**Minimum direct gap, mean nearest-neighbour distance, ionisation energy and electron affinity of films that contain titanium**

I calculated the minimum direct gap, mean nearest-neighbour distance, ionisation energy and electron affinity of 9 films that contain titanium with PBEsol, using GPAW, and collect the results in the table below.

\begin{tabular}{lrrrrrr}
\hline
crystal & crystal structure & film & minimum direct gap (eV) & mean nearest-neighbour distance (Å) & ionisation energy (eV) & electron affinity (eV) \\
\hline
Rb2TiCl6(111) & Fm-3m & 22.8 Å & 2.175 & 2.5860 & 6.618 & 4.47 \\
TiSnSe4(110) & Imma & 10.4 Å & 0.462 & 2.5113 & 5.731 & 5.27 \\
KLaTiO4(100) & P4/nmm & 5.7 Å & 2.579 & 2.0875 & 4.305 & 1.95 \\
HfTiTeO3(001) & – & 7 Å, Te at the surface & 0.785 & 2.0789 & 5.151 & 4.66 \\
Ti2SiO3(11-20) & – & 8 Å, Si at the surface & 0.392 & 1.9946 & 4.181 & 3.84 \\
ZrTiO4(001) & C2/m & 14.4 Å & 2.825 & 1.9247 & 6.296 & 3.68 \\
TiSiC2(11-20) & P3m1 & 6.5 Å & 0.850 & 1.8694 & 4.313 & 3.47 \\
HfTiO4(100) & Pmn2\_1 & 3.9 Å & 4.323 & 1.8381 & 7.619 & 3.30 \\
TiO2(001) & Pnma & 18.1 Å & 2.821 & 1.8326 & 6.654 & 3.97 \\
\hline
\end{tabular}

At 4.323 eV, the minimum direct gap of HfTiO4(100) is the largest in the table. The smallest minimum direct gap, 0.392 eV, belongs to Ti2SiO3(11-20). The minimum direct gap and the ionisation energy broadly go together in this table. A larger minimum direct gap usually comes with a higher ionisation energy. The trend breaks down for KLaTiO4(100) relative to TiSnSe4(110). Its minimum direct gap is larger, at 2.579 eV against 0.462 eV, but its ionisation energy is lower, at 4.305 eV against 5.731 eV.